### Table of mean nearest-neighbour distance and band gap, sheets that contain tin

Calculations with LDA in SIESTA were carried out for 9 sheets that contain tin. The table gives the resulting mean nearest-neighbour distance and band gap.

```
crystal             form  mean nearest-neighbour distance (Å)  band gap (eV)
MgSn3O4     single layer                               2.0961          2.684
Pt3SnSe6S2  single layer                               2.4659          0.959
PtSnSe3S    single layer                               2.4895          0.714
PtSnS4          3 layers                               2.4150          0.688
Sn3Se5S         2 layers                               2.6664          0.643
Hf3SnSe8    single layer                               2.6545          0.000
ZrSnTe3S    single layer                               2.7370          0.000
GeSnBi4Se8  single layer                               2.8223          0.000
TaSnS4      single layer                               2.4665          0.000
```

The largest mean nearest-neighbour distance in the table belongs to GeSnBi4Se8, at 2.8223 Å. The smallest belongs to MgSn3O4, at 2.0961 Å. In most cases, a crystal with a larger band gap has a smaller mean nearest-neighbour distance. Sn3Se5S and TaSnS4 run against this tendency. Sn3Se5S has the larger band gap of the two (0.643 eV against 0.000 eV), yet its mean nearest-neighbour distance is larger (2.6664 Å against 2.4665 Å).